For 11 crystals of space group R3m that contain phosphorus, the table reports the band gaps as calculated with HSEsol in the unnamed code. The calculations use crystal structures relaxed beforehand with another method, PBE. The formula of each crystal fixes its mean atomic mass, so this column is not a calculated result.

```
crystal     mean atomic mass (u)  band gap (eV)
Ga2SbP                        73          0.000
In2SbP                        96          0.000
Ti2InNi2P                     60          0.353
In2AsP                        84          0.458
In5As2P3                      82          0.554
Ti2AlNi2P                     45          0.662
Ti2GaNi2P                     52          0.791
Al2SbP                        52          0.966
Ga2AsP                        61          1.506
Al2Ga2AsP3                    45          1.791
Al2AsP                        40          2.015
```

In the series Al2AsP 2.015 eV, Ga2AsP 1.506 eV, In2AsP 0.458 eV, one element moves down its group of the periodic table, and the band gap falls at each step. Crystals with a larger band gap tend to have a lower mean atomic mass, though not in every case. Against the trend, the mean atomic mass of Ga2AsP is higher than that of Ti2AlNi2P, 61 u against 45 u, although its band gap is larger, 1.506 eV against 0.662 eV. Among the crystals that contain aluminium, 4 in number, the band gap averages 1.359 eV. Among the rest it averages 0.523 eV.